I run PBE calculations in VASP for 10 crystals of three elements, and the table shows the resulting formation energy and volume per atom. The column with the mean atomic mass needs no calculation beyond the formula.

| crystal | structure | mean atomic mass (u) | formation energy (eV/atom) | volume per atom (Å³) |
|---|---|---|---|---|
| LiNbO2 | P3m1 | 33.0 | -2.164 | 10.2 |
| Mn2SbP4 | Pnma | 50.8 | -0.106 | 15.0 |
| TaInO4 | Cmc2_1 | 60.0 | -2.245 | 13.4 |
| TaNbC2 | Imm2 | 74.5 | -0.218 | 11.6 |
| Co3Cu3Sn2 | R-3m | 75.6 | 0.117 | 13.8 |
| Lu2Mn5Ga9 | I4/mmm | 78.3 | -0.255 | 15.9 |
| Hf3CN2 | I4/mmm | 95.9 | -1.560 | 12.0 |
| AgAuO | half-Heusler | 106.9 | 0.453 | 16.4 |
| VBi6P4 | P6_3mc | 129.9 | 0.164 | 30.1 |
| Hf3GeSn2 | P-6m2 | 140.9 | -0.165 | 23.4 |

On the whole, the volume per atom rises with the mean atomic mass: where the mean atomic mass is higher, the volume per atom tends to be larger too. Compare Hf3CN2 with Mn2SbP4. The mean atomic mass is 95.9 u for Hf3CN2 and 50.8 u for Mn2SbP4. The volume per atom is 12.0 Å³ and 15.0 Å³. So Hf3CN2 has the higher mean atomic mass and yet the smaller volume per atom.